The mean nearest-neighbour distance, net spin moment per atom and work function of films that contain nickel

For 8 films that contain nickel, the mean nearest-neighbour distance, net spin moment per atom and work function come from calculations with PBE in Quantum ESPRESSO. The table collects them.

| crystal | crystal structure | film | mean nearest-neighbour distance (Å) | net moment per atom (μB) | work function (eV) |
|---|---|---|---|---|---|
| NiRhIr(0001) | – | 13 Å, Rh at the surface | 2.57 | 0.439 | 5.200 |
| Ni2Au(100) | C2/m | 19.6 Å | 2.56 | 0.387 | 5.109 |
| MnFeNiPd(100) | Ama2 | 6.5 Å | 2.52 | 2.013 | 4.521 |
| CoNiPt(010) | Imm2 | 9.1 Å | 2.52 | 1.026 | 4.899 |
| Mn2NiAg(110) | P4/mmm | 4.1 Å | 2.52 | 2.244 | 4.154 |
| MnGaNi2(100) | I4/mmm | 7.6 Å | 2.48 | 1.095 | 4.421 |
| Co2NiIr(100) | P2_1/m | 15.4 Å | 2.46 | 1.171 | 4.686 |
| MnNi(110) | CsCl type | 4.1 Å | 2.45 | 2.263 | 4.390 |

The work function is largest for NiRhIr(0001) (5.200 eV) and smallest for Mn2NiAg(110) (4.154 eV). In general, a larger net spin moment per atom goes with a smaller work function.

NiRhIr(0001) and Ni2Au(100) go against this. NiRhIr(0001) has a larger net spin moment per atom (0.439 μB against 0.387 μB), yet its work function is larger (5.200 eV against 5.109 eV). The 4 crystals that contain manganese have a mean work function of 4.372 eV. The others have a mean of 4.973 eV.